# Computed elastic constant C12, longitudinal speed of sound, formation energy and shear modulus for crystals that contain silver

This table gives the elastic constant C12, longitudinal speed of sound, formation energy and shear modulus of 11 crystals that contain silver. All values were calculated with PET-MAD-S 1.6 using UPET. Calculations of this kind cannot tell whether every crystal listed here can be synthesised, and some are known only as computed structures.

| crystal | structure | C12 (GPa) | longitudinal speed of sound (km/s) | formation energy (eV/atom) | shear modulus (GPa) |
|---|---|---|---|---|---|
| AgAuSn | R3m | 60.4 | 2.87 | 0.09 | 15 |
| CdAg2Au | P-3m1 | 80.3 | 3.18 | −0.04 | 23 |
| TlAgSe2 | I-42d | 43.1 | 3.03 | −0.26 | 11 |
| La2MgTlAg4 | P4/mmm | 50.2 | 2.82 | −0.27 | 6 |
| GaAgTe2 | I-42d | 40.6 | 3.40 | −0.35 | 17 |
| Cs2AgBiSb2 | P-4m2 | 16.5 | 2.18 | −0.36 | 7 |
| AgInTe2 | I-42d | 37.7 | 3.07 | −0.38 | 11 |
| Sr2Ag2BiAs | P-6m2 | 43.2 | 3.46 | −0.79 | 27 |
| CaAg2S2 | P-3m1 | 50.6 | 4.21 | −1.06 | 22 |
| Sc3AgN | Pm-3m | 76.9 | 6.47 | −1.07 | 69 |
| SrAgSeCl | P4/nmm | 26.6 | 3.58 | −1.65 | 19 |

I obtain the highest formation energy for AgAuSn, with 0.09 eV/atom, and the lowest for SrAgSeCl, with −1.65 eV/atom. In general, the formation energy is lower where the longitudinal speed of sound is higher, though not in every case. This does not hold for CdAg2Au and Cs2AgBiSb2. Although the longitudinal speed of sound of CdAg2Au is higher (3.18 km/s compared with 2.18 km/s), its formation energy of −0.04 eV/atom is higher than the −0.36 eV/atom of Cs2AgBiSb2.